**Distance to the site's neighbours and change in volume per atom of point defects in crystals that contain rhodium: calculated values**

Using VASP with PBE, I calculated the distance to the site's neighbours and change in volume per atom of 11 point defects in crystals that contain rhodium, and these are the values.

```
crystal      crystal structure                                            defect  mean distance to neighbours (Å)  change in volume (%)
Rh3IrO8                   C2/m                        Al-doped, cell of 24 atoms                             1.93                  -1.6
YRh2               cubic Laves                                            25% La                             3.20                   1.7
Ti3Rh5                    Pbam                                            10% Pd                             2.80                   0.6
Al6CoRh3Ru2               Pmmm                                          16.7% Fe                             2.58                  -0.6
Al3Rh                   P4/mmm                        Au-doped, cell of 32 atoms                             2.74                   0.7
Al4Co3Rh                 Im-3m                        Fe-doped, cell of 32 atoms                             2.50                   0.1
Pt2Rh                CdI2 type  25% Pd, +1.5% biaxial strain in the (0001) plane                             2.79                   0.4
Al2CuRh                 P4/mmm                                            25% Fe                             2.52                  -1.8
Li2ZrRh4Bi                R-3m                                          6.25% Ag                             2.96                   1.4
Al2CoRh                 P4/mmm                        Ni-doped, cell of 32 atoms                             2.51                  -0.6
Zr2Rh2BiSb                 R3m                        Se-doped, cell of 24 atoms                             2.72                  -1.2
```

Of all entries, YRh2 with 25% La shows the largest distance to the site's neighbours, at 3.20 Å, while the smallest distance to the site's neighbours belongs to Al-doped Rh3IrO8, at 1.93 Å. The distance to the site's neighbours and the change in volume per atom tend to go together: a larger distance to the site's neighbours mostly comes with a larger change in volume per atom. This does not hold for Se-doped Zr2Rh2BiSb and Fe-doped Al4Co3Rh. With 2.72 Å against 2.50 Å, Se-doped Zr2Rh2BiSb has the larger distance to the site's neighbours, yet its change in volume per atom is smaller: -1.2 % against 0.1 %. Au-doped Al3Rh and Se-doped Zr2Rh2BiSb have nearly the same distance to the site's neighbours (2.74 Å and 2.72 Å) but clearly different changes in volume per atom (0.7 % and -1.2 %).